For 13 crystals that contain lithium I computed the formation energy, elastic constant C13, elastic constant C44 and mean nearest-neighbour distance with MACE-MPA-0 in MACE. The table gives the results.

```
crystal      structure  formation energy (eV/atom)  C13 (GPa)  C44 (GPa)  mean nearest-neighbour distance (Å)
LiAgIr2O6           R3                      -0.863      133.4         73                                2.005
LiZnFe2As2        P4mm                      -0.269       64.6         28                                2.437
Li2Pd3SN8         R-3m                       0.898       62.4         36                                1.889
LiAlAg2         P4/mmm                      -0.191       54.6         45                                2.749
Li2AlAuAs2         R3m                      -0.436       39.1         19                                2.534
Li4GaAu2Pb         R3m                      -0.458       27.1         20                                2.687
NaLiIn2O2       P4/mmm                      -1.112       26.4         26                                2.232
Li4CdAu2Sn         R3m                      -0.477       24.4         17                                2.804
Li16Ta2As8O        R-3                      -0.773       21.8         22                                2.415
KLi2PS4          I-42m                      -0.977       19.2         15                                2.315
LiInSe2       I4_1/amd                      -0.769       18.9         18                                2.727
KLiNbBiO6           R3                      -1.889       12.9          1                                2.089
Li4HgP2           R-3m                      -0.538       11.6          9                                2.512
```

In general, where the elastic constant C44 is higher, the elastic constant C13 tends to be higher too. This does not hold for LiAlAg2 and LiZnFe2As2. With 45 GPa against 28 GPa, LiAlAg2 has the higher elastic constant C44, yet its elastic constant C13 is lower: 54.6 GPa against 64.6 GPa. LiAgIr2O6 has the highest elastic constant C44 in the table (73 GPa), and KLiNbBiO6 has the lowest elastic constant C44 (1 GPa).